# Minimum direct gaps for crystals that contain rubidium: calculated values

The table below gives the minimum direct gaps of 10 crystals that contain rubidium, as calculated with PBE in GPAW 26.7.0. The crystal structures had been relaxed with PBEsol before these calculations were made. The mean atomic mass is not a result of the calculations but follows directly from the formula.

\begin{tabular}{lrrr}
\hline
crystal & structure & minimum direct gap (eV) & mean atomic mass (u) \\
\hline
CsRbSnF6 & P3m1 & 5.63 & 50.12 \\
RbLiH2O2 & Pm & 3.10 & 21.07 \\
RbYS2 & R-3m & 2.94 & 59.62 \\
Rb2IBrO6 & Cm & 2.77 & 47.37 \\
Rb2ScAgCl6 & P4/mmm & 2.13 & 53.65 \\
Rb2GeSe3 & C2/m & 1.59 & 80.08 \\
RbTlAu2O4 & Amm2 & 1.58 & 93.47 \\
RbBa2PCl2 & P-6m2 & 1.40 & 77.00 \\
Rb2Se3 & Cmc2\_1 & 0.91 & 81.57 \\
Rb2Hf2Au2PN3 & Fmm2 & 0.73 & 99.49 \\
\hline
\end{tabular}

The largest minimum direct gap in the table is found for CsRbSnF6 (5.63 eV), and the smallest for Rb2Hf2Au2PN3 (0.73 eV). The minimum direct gap and the mean atomic mass broadly run in opposite directions: the crystals with a larger minimum direct gap mostly have a lower mean atomic mass. Against this tendency, CsRbSnF6 has a larger minimum direct gap than RbLiH2O2 (5.63 eV against 3.10 eV) and still a higher mean atomic mass (50.12 u against 21.07 u).